## Computed band gap, density and volume per atom for crystals that contain lithium

Below are 11 crystals that contain lithium with their band gap, density and volume per atom, calculated with PBEsol+D3 using GPAW 26.7.0. Mean atomic masses were taken from the formulas rather than calculated.

```
crystal         structure  mean atomic mass (u)  band gap (eV)  density (g/cm³)  volume per atom (Å³)
Li3P             P6_3/mmc                  12.9           0.55            1.536                 14.00
LiS2ClO2             Imm2                  23.1           1.88            1.941                 19.75
LiAlS2              P-4m2                  24.5           1.99            2.303                 17.68
Li3Al2GaS6             C2                  28.1           1.55            2.630                 17.72
LiBr             wurtzite                  43.4           4.83            3.045                 23.68
LiMgAs       half-Heusler                  35.4           1.22            3.100                 18.96
LiGaS2                R3m                  35.2           1.14            3.372                 17.33
CaLi2GeO4           I-42m                  23.8           4.14            3.687                 10.73
Li4Mg4BiAs3         P-43m                  46.6           0.57            3.796                 20.37
Li4Mg4Bi3As         P-43m                  68.9           0.60            4.898                 23.36
LiMgBi       half-Heusler                  80.1           0.68            5.328                 24.96
```

The density is highest for LiMgBi (5.328 g/cm³) and lowest for Li3P (1.536 g/cm³). On the whole, the density and the mean atomic mass rise together, though not in every case. The tendency does not hold for CaLi2GeO4 and LiBr. With 3.687 g/cm³, CaLi2GeO4 has a higher density than LiBr (3.045 g/cm³), while its mean atomic mass, 23.8 u, is lower than that of LiBr (43.4 u). More room per atom makes LiBr the less dense crystal, even though its atoms are heavier than those of CaLi2GeO4. Each takes up 23.68 Å³, compared with 10.73 Å³ in CaLi2GeO4. Crystals that contain bismuth (3 of them) average 4.674 g/cm³ in density, against 2.702 g/cm³ for the remainder.